Data on crystals of space group Cmmm: maximum zone-centre phonon frequency without LO shift and mean nearest-neighbour distance

The table below lists the maximum zone-centre phonon frequency without LO shift and mean nearest-neighbour distance of 17 crystals of space group Cmmm, all calculated with PBEsol in SIESTA.

```json
[
  {"crystal": "GaIn3Se4", "max. phonon at Γ, no LO shift (cm⁻¹)": 149, "mean nearest-neighbour distance (Å)": 2.8807},
  {"crystal": "HfW", "max. phonon at Γ, no LO shift (cm⁻¹)": 156, "mean nearest-neighbour distance (Å)": 2.8352},
  {"crystal": "BaCaAl8", "max. phonon at Γ, no LO shift (cm⁻¹)": 386, "mean nearest-neighbour distance (Å)": 2.7807},
  {"crystal": "NbW", "max. phonon at Γ, no LO shift (cm⁻¹)": 235, "mean nearest-neighbour distance (Å)": 2.7752},
  {"crystal": "TiAl2", "max. phonon at Γ, no LO shift (cm⁻¹)": 364, "mean nearest-neighbour distance (Å)": 2.7180},
  {"crystal": "AgMo", "max. phonon at Γ, no LO shift (cm⁻¹)": 220, "mean nearest-neighbour distance (Å)": 2.6375},
  {"crystal": "VW", "max. phonon at Γ, no LO shift (cm⁻¹)": 280, "mean nearest-neighbour distance (Å)": 2.6311},
  {"crystal": "TiSi", "max. phonon at Γ, no LO shift (cm⁻¹)": 369, "mean nearest-neighbour distance (Å)": 2.6261},
  {"crystal": "Ni3PtGe4", "max. phonon at Γ, no LO shift (cm⁻¹)": 215, "mean nearest-neighbour distance (Å)": 2.5762},
  {"crystal": "Na2YSe2F", "max. phonon at Γ, no LO shift (cm⁻¹)": 386, "mean nearest-neighbour distance (Å)": 2.5684},
  {"crystal": "BiSbO4", "max. phonon at Γ, no LO shift (cm⁻¹)": 666, "mean nearest-neighbour distance (Å)": 2.0764},
  {"crystal": "W2S3O3", "max. phonon at Γ, no LO shift (cm⁻¹)": 731, "mean nearest-neighbour distance (Å)": 2.0641},
  {"crystal": "ScTaO4", "max. phonon at Γ, no LO shift (cm⁻¹)": 820, "mean nearest-neighbour distance (Å)": 1.9932},
  {"crystal": "Cr2S3O3", "max. phonon at Γ, no LO shift (cm⁻¹)": 813, "mean nearest-neighbour distance (Å)": 1.9469},
  {"crystal": "TaAlO4", "max. phonon at Γ, no LO shift (cm⁻¹)": 845, "mean nearest-neighbour distance (Å)": 1.9438},
  {"crystal": "ZrSiO4", "max. phonon at Γ, no LO shift (cm⁻¹)": 837, "mean nearest-neighbour distance (Å)": 1.8575},
  {"crystal": "SnSiO4", "max. phonon at Γ, no LO shift (cm⁻¹)": 822, "mean nearest-neighbour distance (Å)": 1.8474}
]
```

Among the entries, GaIn3Se4 has the largest mean nearest-neighbour distance at 2.8807 Å, while SnSiO4 has the smallest, at 1.8474 Å. In general, a higher maximum zone-centre phonon frequency without LO shift goes along with a smaller mean nearest-neighbour distance in this set. This is not without exceptions. BaCaAl8, whose maximum zone-centre phonon frequency without LO shift of 386 cm⁻¹ is higher than that of Ni3PtGe4 (215 cm⁻¹), has a mean nearest-neighbour distance of 2.7807 Å, which is larger than the 2.5762 Å of Ni3PtGe4.